## Maximum zone-centre phonon frequency without LO shift, minimum optical phonon frequency and mean nearest-neighbour distance, crystals of two elements

Calculated with PBE in SIESTA: maximum zone-centre phonon frequency without LO shift, minimum optical phonon frequency and mean nearest-neighbour distance for 11 crystals of two elements.

```
crystal	structure	max. phonon at Γ, no LO shift (cm⁻¹)	min. optical phonon at Γ (cm⁻¹)	mean nearest-neighbour distance (Å)
NbC	WC type	484.7	477.4	2.28
SiC	P6_3mc	905.5	192.1	1.90
CoGe	P2_13	306.4	157.1	2.39
WMo	Cmmm	245.4	138.6	2.75
NaSb	P4/mmm	183.7	120.3	3.31
HfO2	I4_1/amd	645.5	111.6	2.07
RhMo	R-3m	182.3	107.9	2.76
Mg5Hg	P2/m	283.1	31.9	3.00
NaSn2	Fd-3m	195.9	-36.6	3.10
In2O	Pn-3m	249.2	-87.1	2.25
ZrTa	P-3m1	185.3	-87.4	3.01
```

The largest mean nearest-neighbour distance belongs to NaSb (3.31 Å), the smallest mean nearest-neighbour distance to SiC (1.90 Å). On the whole, maximum zone-centre phonon frequency without LO shift runs against mean nearest-neighbour distance: the larger the mean nearest-neighbour distance, the lower the maximum zone-centre phonon frequency without LO shift, with exceptions. Compare NaSn2 and RhMo. NaSn2 has a larger mean nearest-neighbour distance (3.10 Å vs 2.76 Å), but its maximum zone-centre phonon frequency without LO shift is higher: 195.9 cm⁻¹ vs 182.3 cm⁻¹. Likewise, CoGe has a larger mean nearest-neighbour distance than In2O (2.39 Å vs. 2.25 Å) but a higher maximum zone-centre phonon frequency without LO shift (306.4 cm⁻¹ vs. 249.2 cm⁻¹). The negative values are imaginary phonon frequencies. They indicate that the structure is not stable in this form.